The table below lists the ionisation energy, minimum direct gap and electron affinity of 10 films with (001) faces that contain oxygen, all calculated with PBE in CP2K.

```
crystal        crystal structure                    film  ionisation energy (eV)  minimum direct gap (eV)  electron affinity (eV)
HfSi2O6(001)                   –  8 Å, Hf at the surface                   2.573                      1.3                     1.2
MgO(001)                   Pm-3n                   6.6 Å                   4.113                      0.3                     3.9
ZrHfO4(001)                 P2_1                  15.8 Å                   4.500                      3.0                     1.5
Mg4ZnO5(001)                Immm                   7.5 Å                   4.688                      1.4                     3.3
LaLuO3(001)                 Pnma                   8.7 Å                   5.106                      3.1                     2.0
HfO2(001)               I4_1/amd                  13.1 Å                   5.926                      3.8                     2.3
ScAlO3(001)                 Pnma                   9.9 Å                   6.417                      3.5                     2.9
GeO2(001)                   Pbcn                   7.3 Å                   7.399                      2.0                     5.4
SiGeO4(001)                 P2_1                  21.4 Å                   7.944                      2.5                     5.4
Al2Ge2O7(001)               C2/c                   9.1 Å                   7.949                      3.3                     4.7
```

As a rough guide, the crystals whose electron affinity is larger are mostly also the ones whose ionisation energy is higher. Compare MgO(001) with LaLuO3(001): the electron affinity is 3.9 eV for MgO(001) and 2.0 eV for LaLuO3(001), so MgO(001) has the larger electron affinity. Even so, its ionisation energy of 4.113 eV is lower than the 5.106 eV of LaLuO3(001). A further case is Mg4ZnO5(001) compared with HfO2(001). Its electron affinity is larger, 3.3 eV rather than 2.3 eV, while its ionisation energy is lower, 4.688 eV rather than 5.926 eV.